## A table of formation energy and minimum direct gap for crystals of four elements

I calculated the formation energy and minimum direct gap of 9 crystals of four elements with PBE, using VASP 6.6.1, and the values are collected below. Only the mean atomic mass is not a calculated quantity here, since it follows from the formula.

```
crystal,mean atomic mass (u),formation energy (eV/atom),minimum direct gap (eV)
Li2TaNbO6 (C2),38,-2.63,3.9
Sr2ZrHfO6 (Amm2),54,-3.33,3.9
Zr2HfSiO8 (Cmmm),43,-3.14,2.5
LiAg3Br2Cl2 (P4mm),70,-0.74,2.4
K4PdPtF12 (R-3m),38,-2.14,1.6
BaAlGaTe4 (I222),106,-0.84,1.1
Cd2Pb8Te5S5 (Cm),134,-0.42,1.0
K2Au2I3Cl3 (Fmm2),96,-0.89,0.5
Cd7Te4Se2S (Cm),106,-0.52,0.4
```

As a tendency, the crystals whose formation energy is higher have a smaller minimum direct gap. Compared with K2Au2I3Cl3, LiAg3Br2Cl2 has a higher formation energy (-0.74 eV/atom against -0.89 eV/atom) and still a minimum direct gap that is larger (2.4 eV against 0.5 eV).

These calculations do not show whether all of these crystals can be made, and some of them exist only on paper.